Films that contain titanium: density of states near the Fermi level and work function

For 11 films that contain titanium, the following table gives the density of states near the Fermi level and work function as calculated with r2SCAN in VASP 6.6.1. For the structures, we rely on a prior relaxation with PBE.

```
crystal           crystal structure                    film  DOS within 0.2 eV of the Fermi level (states/eV per atom)  work function (eV)
Ti2GaAs3(11-20)               P-6m2                   3.6 Å                                                       0.96               5.046
TiRu(110)                         –  9 Å, Ti at the surface                                                       0.64               4.640
TiNbO4(010)                    Cmmm                  13.6 Å                                                       0.56               4.392
ZrTiC2(110)                  P4/mmm                   9.1 Å                                                       0.13               4.052
TiNb2MoN4(11-20)              P-6m2                   5.8 Å                                                       0.62               3.646
TiMo(100)                      Cmmm                   6.3 Å                                                       1.40               3.607
TiCu(100)                    P4/nmm                   7.8 Å                                                       0.86               3.539
ZrTiCrN3(010)                  Imm2                   4.4 Å                                                       0.31               3.086
Ti2N(001)                    rutile                   6.1 Å                                                       0.96               3.070
Hf2TiCN2(010)                  Imm2                   4.5 Å                                                       0.45               2.428
ZrTiN2(110)                  P4/mmm                   6.7 Å                                                       0.42               2.336
```

Across the table, the density of states near the Fermi level gives no clear indication of the work function. Splitting the table, we find a mean density of states near the Fermi level of 0.29 states/eV per atom for the 3 crystals that contain zirconium and of 0.81 states/eV per atom for the rest.